Using GPAW at the PBEsol+D3 level, the densities of states near the Fermi level were computed for 9 crystals that contain silicon, and the table below reports them. The geometries entering the workflow had already been relaxed using PBEsol, not the method of the property calculations. The mean atomic mass is not a calculated result. It follows directly from the chemical formula.

| crystal | structure | mean atomic mass (u) | DOS within 0.2 eV of the Fermi level (states/eV per atom) |
|---|---|---|---|
| Si5C | I-4m2 | 25.4 | 0.057 |
| SnGeSiC | P3m1 | 57.9 | 0.070 |
| Si2GeSnC2 | Cm | 45.3 | 0.110 |
| SiC | NiAs type | 20.0 | 0.119 |
| Si2GeC | Pmn2_1 | 35.2 | 0.132 |
| Si3GeSnC3 | P3m1 | 39.0 | 0.156 |
| CaLi4MgSi2 | R3m | 18.5 | 0.161 |
| SrSi2 | I4_1/amd | 47.9 | 0.274 |
| Cu3Si | P-6m2 | 54.7 | 0.324 |

Among all entries, Cu3Si shows the highest density of states near the Fermi level and Si5C the lowest density of states near the Fermi level, with values of 0.324 states/eV per atom and 0.057 states/eV per atom respectively. The values for density of states near the Fermi level and mean atomic mass appear unrelated in this table. The 6 crystals that contain carbon have a mean density of states near the Fermi level of 0.107 states/eV per atom, while the remaining crystals average 0.253 states/eV per atom.